The table lists the Young's modulus, volume per atom and longitudinal speed of sound of 14 crystals of space group Pmn2_1, as calculated with PET-MAD-S 1.6 in UPET 0.3.1.

```
crystal	Young's modulus (GPa)	volume per atom (Å³)	longitudinal speed of sound (km/s)
K3AuSi3Ge	27	29.39	3.4
Ga2InSbAsP	83	25.45	4.4
Ca2Cl3F	47	21.39	4.6
Ca6AsPN2	104	21.06	6.4
Mg3AlBS6	67	19.53	6.1
OsBiP	239	19.33	4.7
Ag3Au3Sn2	43	19.18	2.9
OsSbP	279	18.25	5.4
Pd2GeSn	91	17.81	4.0
Ag2PdSn	76	17.72	3.7
TiPdSi2	132	14.25	5.8
AgBiF4	49	14.23	3.3
GaAlN2	296	10.90	8.6
SiCN2	375	8.91	11.4
```

The lowest Young's modulus was calculated for K3AuSi3Ge and the highest for SiCN2, with values of 27 GPa and 375 GPa respectively. Crystals with a higher longitudinal speed of sound tend to have a higher Young's modulus as well. One exception is given by Ca2Cl3F, whose longitudinal speed of sound (4.6 km/s) is higher than that of Ag2PdSn (3.7 km/s) while its Young's modulus (47 GPa) is lower than that of Ag2PdSn (76 GPa). A deviation of the same kind is observed for Ca6AsPN2 relative to OsSbP. The longitudinal speed of sound of Ca6AsPN2 is higher, at 6.4 km/s against 5.4 km/s, but a lower Young's modulus is obtained for it (104 GPa against 279 GPa). The 3 crystals that contain nitrogen have a mean Young's modulus of 258 GPa. For the others, the mean is 103 GPa.